## Table of maximum shift of a host atom and outward shift of the neighbours for titanium vacancies

Listed below are the maximum shift of a host atom and outward shift of the neighbours of 14 titanium vacancies. All values were calculated with SevenNet-0 in SevenNet.

| crystal | crystal structure | defect | max. shift of a host atom (Å) | mean outward shift of neighbours (Å) |
|---|---|---|---|---|
| HfTiTe4 | – | Ti vacancy, sheet, cell of 35 atoms | 0.24 | −0.028 |
| Ti2N | P4_2/mnm | Ti vacancy, cell of 23 atoms | 0.15 | 0.116 |
| HfTi2N3 | I4/mmm | Ti vacancy, cell of 29 atoms | 0.12 | 0.094 |
| HfTi2Se6 | – | Ti vacancy, sheet, cell of 35 atoms | 0.24 | −0.008 |
| TiSiC2 | P3m1 | Ti vacancy (site 2 of 4), cell of 47 atoms | 0.15 | 0.149 |
| Zr2HfTiSi4 | Pm | Ti vacancy, cell of 31 atoms | 0.08 | 0.010 |
| Ti6Ga2C | P4/mmm | Ti vacancy (12-fold site), cell of 35 atoms | 0.24 | −0.030 |
| TiAl3O6 | R3 | Ti vacancy, cell of 39 atoms | 0.28 | 0.095 |
| TiSiO4 | P2 | Ti vacancy (site 2 of 3), cell of 35 atoms | 0.95 | −0.118 |
| TiGa3 | Cu3Au type | Ti vacancy, cell of 31 atoms | 0.04 | −0.043 |
| ZrTiSi4 | Amm2 | Ti vacancy, cell of 29 atoms | 0.16 | −0.075 |
| TiO | C2/m | Ti vacancy (site 2 of 3), cell of 29 atoms | 0.15 | 0.095 |
| TiIrO4 | Cmmm | Ti vacancy, cell of 23 atoms | 0.20 | 0.153 |
| TiVO4 | Pc | Ti vacancy, cell of 35 atoms | 0.26 | 0.175 |

No clear relation between maximum shift of a host atom and outward shift of the neighbours appears in these data.